The table lists mean nearest-neighbour distance, effective hole mass and effective electron mass for 14 crystals that contain arsenic, calculated with r2SCAN+D3(BJ) in VASP. The mean atomic mass is not a calculated result. It follows from the formula.

| crystal | structure | mean nearest-neighbour distance (Å) | hole mass (mₑ) | mean atomic mass (u) | electron mass (mₑ) |
|---|---|---|---|---|---|
| GaBAsN | Amm2 | 1.674 | 0.304 | 42 | 0.6 |
| InBAsN | Amm2 | 1.725 | 0.252 | 54 | 0.3 |
| GaBAsN | P-6m2 | 1.891 | 0.190 | 42 | 0.1 |
| AlGa4As4N | I-4m2 | 2.322 | 0.156 | 62 | 0.1 |
| As2Se3 | Pnma | 2.424 | 0.765 | 77 | 0.3 |
| AlGa4SbAs4 | I-4m2 | 2.472 | 0.143 | 73 | 0.1 |
| AsSI | Pnma | 2.484 | 0.522 | 78 | 0.3 |
| Al4SbAs3 | P-43m | 2.488 | 0.241 | 57 | 0.2 |
| Al4Sb3As | P-43m | 2.558 | 0.209 | 69 | 0.2 |
| Mg4ZnHgAs4 | P3m1 | 2.653 | 0.308 | 66 | 0.2 |
| As2Te3 | C2/m | 2.706 | 0.149 | 107 | 0.1 |
| Sc4SbAs3Te4Se8 | R3m | 2.723 | 0.205 | 83 | 0.3 |
| Sc4Sb3AsTe4Se8 | R3m | 2.741 | 0.265 | 88 | 0.4 |
| RbCa2AsSe | I-4m2 | 2.911 | 1.341 | 64 | 0.3 |

RbCa2AsSe has the largest effective hole mass (1.341 mₑ), AlGa4SbAs4 the smallest (0.143 mₑ). In most cases a larger effective hole mass comes with a larger effective electron mass. Not every pair follows this. For Mg4ZnHgAs4 the effective hole mass is 0.308 mₑ, for Sc4SbAs3Te4Se8 it is 0.205 mₑ, yet the effective electron mass of Mg4ZnHgAs4, at 0.2 mₑ, is smaller than the 0.3 mₑ of Sc4SbAs3Te4Se8.